Calculations with PET-OMat-S in UPET gave the density, mean nearest-neighbour distance and formation energy of 9 crystals of four elements, which are listed in the table. Unlike the other columns, the mean atomic mass came directly from the formula of each crystal.

| crystal | density (g/cm³) | mean nearest-neighbour distance (Å) | formation energy (eV/atom) | mean atomic mass (u) |
|---|---|---|---|---|
| Co2Pd3Pt2Si (Pm) | 12.7 | 2.579 | -0.130 | 107 |
| SiGe4SnN8 (C2/m) | 6.2 | 1.944 | -0.069 | 39 |
| AlGa3Sb2P2 (I2_12_12_1) | 4.5 | 2.492 | -0.239 | 68 |
| YAlAsP (R3m) | 3.4 | 2.542 | -0.649 | 55 |
| ZrV2IrSi4 (Pm) | 7.1 | 2.487 | -0.447 | 62 |
| Ta2Nb3VN6 (P3m1) | 10.1 | 2.204 | -1.146 | 65 |
| Mg4Zn4Se3S5 (R3m) | 3.4 | 2.424 | -1.039 | 47 |
| VNiSi2Ge2 (F222) | 6.3 | 2.575 | -0.007 | 52 |
| AlBSbAs (Pm) | 4.6 | 2.277 | 0.185 | 59 |

Of all entries, AlBSbAs had the highest formation energy, at 0.185 eV/atom, and Ta2Nb3VN6 the lowest, at -1.146 eV/atom. The mean atomic mass and the formation energy showed no clear relation in this table. The 4 crystals that contain silicon had a mean formation energy of -0.163 eV/atom, the others one of -0.578 eV/atom. Some of the crystals listed here exist only on paper. The calculations did not establish whether each of them can be made.